Each row gives one of 15 crystals that contain tin, with the formation energy and mean nearest-neighbour distance calculated with PET-OMat-S in UPET.

| crystal | formation energy (eV/atom) | mean nearest-neighbour distance (Å) |
|---|---|---|
| SiGe2SnC4 (I2_12_12_1) | 0.35 | 1.975 |
| Si5Sn2C (Pm) | 0.32 | 2.222 |
| MnInNiSn (F-43m) | 0.31 | 2.879 |
| Ge6SnC (P3m1) | 0.26 | 2.328 |
| HfGe2Sn (R3m) | 0.25 | 2.671 |
| Ge5SnPb4 (Imm2) | 0.21 | 2.751 |
| Si5Sn3 (Amm2) | 0.16 | 2.488 |
| Si21Ge2Sn (Cm) | 0.04 | 2.377 |
| Mg3Sn (Cmmm) | -0.08 | 3.095 |
| Ge2Sn4Se3S3 (P2/m) | -0.33 | 2.890 |
| PdSn (R-3m) | -0.36 | 2.824 |
| ZrNi4Sn (F-43m) | -0.39 | 2.586 |
| Li5Sn2 (R-3m) | -0.41 | 2.789 |
| SnPbSe2 (R-3m) | -0.50 | 3.052 |
| SnPb3S4 (Pm-3m) | -0.52 | 2.984 |

Where the formation energy is higher, the mean nearest-neighbour distance is usually smaller. Compared with Si21Ge2Sn, MnInNiSn has the higher formation energy (0.31 eV/atom against 0.04 eV/atom) and still the larger mean nearest-neighbour distance (2.879 Å against 2.377 Å). The 3 crystals that contain carbon have a mean formation energy of 0.31 eV/atom. The others average -0.14 eV/atom.